Below are PBEsol values of isotopically pure lattice thermal conductivity at 300 K, Poisson's ratio, effective electron mass and Grüneisen parameter for 6 crystals of space group R-3, obtained with VASP.

| crystal | lattice thermal conductivity at 300 K, single isotopes (W/(m K)) | Poisson's ratio | electron mass (mₑ) | Grüneisen parameter at 300 K |
|---|---|---|---|---|
| MgSiO3 | 24.27 | 0.242 | 0.39 | 1.308 |
| MgGeO3 | 15.79 | 0.264 | 0.33 | 1.301 |
| MgSnO3 | 13.23 | 0.280 | 0.29 | 1.241 |
| CaSnB2O6 | 10.63 | 0.290 | 0.69 | 0.789 |
| CdSnO3 | 7.56 | 0.358 | 0.16 | 1.219 |
| CaCdC2O6 | 3.51 | 0.337 | 0.85 | 0.860 |

- Extremes of Grüneisen parameter: MgSiO3 at 1.308 and CaSnB2O6 at 0.789.
- Crystals with a larger Grüneisen parameter mostly have a higher isotopically pure lattice thermal conductivity at 300 K as well.
- Compared with CaSnB2O6, CdSnO3 has a larger Grüneisen parameter, 1.219 against 0.789, but a lower isotopically pure lattice thermal conductivity at 300 K, 7.56 W/(m K) against 10.63 W/(m K).
- Similar Grüneisen parameter (1.308 for MgSiO3, 1.301 for MgGeO3) does not imply similar isotopically pure lattice thermal conductivity at 300 K here: 24.27 W/(m K) against 15.79 W/(m K).